The minimum direct gap, volume per atom and density of 6 crystals that contain platinum were calculated with PW91 in VASP and are gathered in the table that follows. The mean atomic mass needs no calculation of this kind, since it is fixed by the formula of each crystal.

| crystal | structure | minimum direct gap (eV) | mean atomic mass (u) | volume per atom (Å³) | density (g/cm³) |
|---|---|---|---|---|---|
| HfPtGe | half-Heusler | 1.06 | 148.7 | 19.7 | 12.5 |
| ZrPtGe | half-Heusler | 1.71 | 119.6 | 20.0 | 9.9 |
| PtTeS | F-43m | 0.80 | 118.2 | 25.9 | 7.6 |
| CdPtF6 | R-3 | 2.04 | 52.7 | 15.0 | 5.9 |
| ZnPtF6 | R-3 | 1.93 | 46.8 | 13.3 | 5.9 |
| CaPtF6 | R-3 | 2.50 | 43.6 | 16.2 | 4.5 |

Sorting the table by mean atomic mass shows the density changing in the same direction in most cases, if not in all. A mean density of 5.4 g/cm³ is found for the 3 crystals that contain fluorine, compared with 10.0 g/cm³ for all other entries.